The table below gives the formation energy and mean nearest-neighbour distance of 15 crystals of space group Pm that contain selenium, as calculated with rev-vdW-DF2 in VASP. Unlike the other columns, the mean atomic mass follows from the formula and not from the calculations.

| crystal | formation energy (eV/atom) | mean nearest-neighbour distance (Å) | mean atomic mass (u) |
|---|---|---|---|
| GaIn3Se4 | -0.491 | 2.60 | 91 |
| Hf2TeSe2S | -1.302 | 2.64 | 112 |
| W3MoTe2SeS5 | -0.694 | 2.47 | 95 |
| Pt2Te2SeS | -0.376 | 2.57 | 126 |
| W3MoTeSe2S5 | -0.766 | 2.46 | 91 |
| Ta3WTe7Se | -0.290 | 2.77 | 142 |
| Pb8Te3Se4S | -0.490 | 3.05 | 149 |
| BiSb3Te4Se2 | -0.219 | 3.01 | 124 |
| Ge2Sn6Te2Se5S | -0.359 | 2.73 | 96 |
| Mo4TeSe3S4 | -0.789 | 2.47 | 73 |
| W3MoTe4Se4 | -0.331 | 2.61 | 123 |
| Zr3WTe7Se | -0.633 | 2.80 | 119 |
| ZrMoTe3Se | -0.568 | 2.72 | 108 |
| Re4Te5Se3 | 0.009 | 2.59 | 135 |
| HfTiSn2Se3S5 | -0.898 | 2.55 | 72 |

Of all crystals listed, Re4Te5Se3 has the highest formation energy, at 0.009 eV/atom, and Hf2TeSe2S the lowest, at -1.302 eV/atom. The mean atomic mass and the formation energy broadly rise together: the crystals with a higher mean atomic mass mostly have a higher formation energy.

This does not hold for Hf2TeSe2S and GaIn3Se4. The mean atomic mass of Hf2TeSe2S is higher (112 u against 91 u), but its formation energy is lower, at -1.302 eV/atom against -0.491 eV/atom. Another case of this kind is given by Pb8Te3Se4S and BiSb3Te4Se2. The mean atomic mass of Pb8Te3Se4S is higher, at 149 u against 124 u, but the formation energy of Pb8Te3Se4S is lower, with -0.490 eV/atom compared with -0.219 eV/atom for BiSb3Te4Se2. The mean formation energy is -0.709 eV/atom among the 8 crystals that contain sulfur and -0.360 eV/atom among the others.

It cannot be concluded from these calculations that all of the crystals can be made. Some of them have so far existed only on paper.